What follows are calculated density, minimum direct gap and volume per atom for 8 crystals of three elements. I did the calculations in the unnamed plane-wave code at the B3LYP level. The column with the mean atomic mass is taken from the formula, not from the calculations.

| crystal | density (g/cm³) | mean atomic mass (u) | minimum direct gap (eV) | volume per atom (Å³) |
|---|---|---|---|---|
| LiScO2 (R-3m) | 2.76 | 20.97 | 5.85 | 12.6 |
| ScAgO2 (R-3m) | 5.39 | 46.21 | 4.57 | 14.2 |
| CuScO2 (R-3m) | 4.45 | 35.12 | 4.07 | 13.1 |
| ScAgS2 (P3m1) | 4.09 | 54.24 | 3.31 | 22.0 |
| AlAgS2 (P3m1) | 4.28 | 49.74 | 3.11 | 19.3 |
| AgGaS2 (P3m1) | 5.00 | 60.43 | 2.15 | 20.1 |
| LuSiO (R-3m) | 7.22 | 73.02 | 2.13 | 16.8 |
| AlAuTe2 (I-42d) | 6.29 | 119.79 | 1.24 | 31.6 |

The spread in minimum direct gap is set by LiScO2, at 5.85 eV, and AlAuTe2, at 1.24 eV. I see a general trend: a higher mean atomic mass usually comes with a smaller minimum direct gap. One case that goes against this is ScAgO2 and CuScO2: ScAgO2 has the higher mean atomic mass of the two (46.21 u against 35.12 u), yet its minimum direct gap of 4.57 eV is larger than the 4.07 eV of CuScO2. The 4 crystals that contain scandium have a mean minimum direct gap of 4.45 eV. For the others it is 2.16 eV.